**Calculated substitution energy, maximum gap near the Fermi level and distance to the site's neighbours of lanthanum-doped crystals**

For this numerical experiment the substitution energy, maximum gap near the Fermi level and distance to the site's neighbours of 6 lanthanum-doped crystals were calculated with r2SCAN+D3(BJ), using the unnamed code, and the results are collected in the following table.

| crystal | crystal structure | defect | substitution energy (eV) | max. gap near the Fermi level (eV) | mean distance to neighbours (Å) |
|---|---|---|---|---|---|
| HfSe2 | CdI2 type | La-doped, cell of 27 atoms | 0.378 | 0.9 | 2.919 |
| YCuO2 | R-3m | La-doped, cell of 28 atoms | 0.638 | 2.9 | 2.413 |
| ScNbO4 | P2/c | La-doped, cell of 24 atoms | 0.615 | 3.9 | 2.384 |
| SrO2 | Cmcm | La-doped, cell of 36 atoms | −1.897 | 1.7 | 2.478 |
| MgZn2O3 | Pmm2 | La-doped, cell of 48 atoms | 0.129 | 1.8 | 2.263 |
| ThBaBr6 | Pmma | La-doped, cell of 32 atoms | 1.158 | 3.0 | 3.160 |

A general tendency emerges from the data, in that a larger maximum gap near the Fermi level is usually found in crystals with a higher substitution energy. One pair that departs from this trend is La-doped HfSe2 and La-doped SrO2. Although the substitution energy of La-doped HfSe2 is higher (0.378 eV compared with −1.897 eV), its maximum gap near the Fermi level of 0.9 eV is smaller than the 1.7 eV found for La-doped SrO2. The calculated maximum gap near the Fermi level reaches its largest value for La-doped ScNbO4, namely 3.9 eV, and its smallest for La-doped HfSe2, namely 0.9 eV.

Energies of the defects are given for neutral defects and for exchange of atoms with the pure elements.